For this exercise we took 9 crystals of four elements and calculated their longitudinal speed of sound, formation energy and elastic constant C12 with MACE-MPA-0, using MACE 0.3.16. The results are in the table.

```
crystal      structure  longitudinal speed of sound (km/s)  formation energy (eV/atom)  C12 (GPa)
Nb3CrMoN5         P3m1                               8.102                       -0.77        221
ZrHfTi2N4       P4/mmm                               7.361                       -1.73        207
TaWSi2Ge2       P4/mmm                               5.601                       -0.17        142
V2Ni6Si3Ge        P3m1                               5.522                       -0.38        195
YNbNi2Sn2          R3m                               5.126                       -0.49         75
HfVSiC             R3m                               5.104                       -0.50         95
Al3Ga4BiAs6      I-4m2                               4.495                       -0.31         27
In2BAsP2         I-4m2                               4.346                        0.06         36
Al8Bi3Sb3P2       P3m1                               4.247                       -0.11         43
```

The elastic constant C12 and the longitudinal speed of sound tended to move together. Crystals whose elastic constant C12 was higher mostly had a longitudinal speed of sound that was higher. Not all crystals followed this. Compared with Al3Ga4BiAs6, Al8Bi3Sb3P2 had a higher elastic constant C12, 43 GPa against 27 GPa, and still a lower longitudinal speed of sound, 4.247 km/s against 4.495 km/s. Looking down the elastic constant C12 column, we found the largest value for Nb3CrMoN5 (221 GPa) and the smallest for Al3Ga4BiAs6 (27 GPa).